### Numerical experiment: net spin moments per atom of crystals of two elements

The following table gives the net spin moments per atom of 13 crystals of two elements. The values are results of r2SCAN calculations carried out in Quantum ESPRESSO. Structural relaxation preceded these calculations and was done with PBE. Mean atomic masses were obtained from the formulae rather than computed.

| crystal | structure | mean atomic mass (u) | net moment per atom (μB) |
|---|---|---|---|
| CoF3 | R-3c | 29.0 | 1.0 |
| FeB | Pnma | 33.3 | 1.1 |
| V2S5 | Cmmm | 37.5 | 0.0 |
| VSi | zinc blende | 39.5 | 0.5 |
| MnS2 | Pnnm | 39.7 | 0.0 |
| MnS | NiAs type | 43.5 | 0.0 |
| ScNi5 | P6/mmm | 56.4 | 0.3 |
| FeNi | P4mm | 57.3 | 1.8 |
| FeNi5 | P-3m1 | 58.2 | 1.1 |
| Ti3Ag | Cu3Au type | 62.9 | 0.0 |
| FeMo | CsCl type | 75.9 | 1.1 |
| AgRh | P4/mmm | 105.4 | 0.6 |
| FePt5 | P-3m1 | 171.9 | 0.8 |

ScNi5 and FeNi have almost the same mean atomic mass (56.4 u and 57.3 u) but a clearly different net spin moment per atom (0.3 μB and 1.8 μB). Whether the mean atomic mass is high or low tells little about the net spin moment per atom of these crystals. The 5 crystals that contain iron have a mean net spin moment per atom of 1.2 μB, the remainder one of 0.3 μB.